Below are 10 crystals of space group Pc with their band gaps. The values come from calculations with GLLB-SC, run in GPAW 26.7.0. The geometries come from an earlier relaxation with PBE. The mean atomic mass is fixed by the formula. It is not an output of the calculations.

```
crystal    band gap (eV)  mean atomic mass (u)
AlGaIn2P4          2.031                 56.28
Mg2GeSnN4          3.252                 37.00
Ga3AlN4            3.674                 36.52
MgZnSi2N4          5.309                 25.24
ZrTiO4             5.133                 33.85
HfTiO4             5.095                 48.39
YGa3N4             3.048                 44.26
Zn2GeSnN4          1.512                 47.27
Ga3InN4            1.887                 47.50
Zn2SiSnN4          2.623                 41.70
```

In general, the larger the band gap, the lower the mean atomic mass. One exception is HfTiO4 against Zn2SiSnN4. HfTiO4 has the larger band gap (5.095 eV against 2.623 eV), but its mean atomic mass is higher: 48.39 u against 41.70 u.

AlGaIn2P4 and Zn2GeSnN4 likewise do not follow the tendency. With 2.031 eV, the band gap of AlGaIn2P4 is larger than the 1.512 eV of Zn2GeSnN4. Its mean atomic mass of 56.28 u is nonetheless higher than 47.27 u. The band gap is largest for MgZnSi2N4 (5.309 eV) and smallest for Zn2GeSnN4 (1.512 eV). For band gap, ZrTiO4 and HfTiO4 are close, at 5.133 eV and 5.095 eV. For mean atomic mass they are far apart, at 33.85 u and 48.39 u.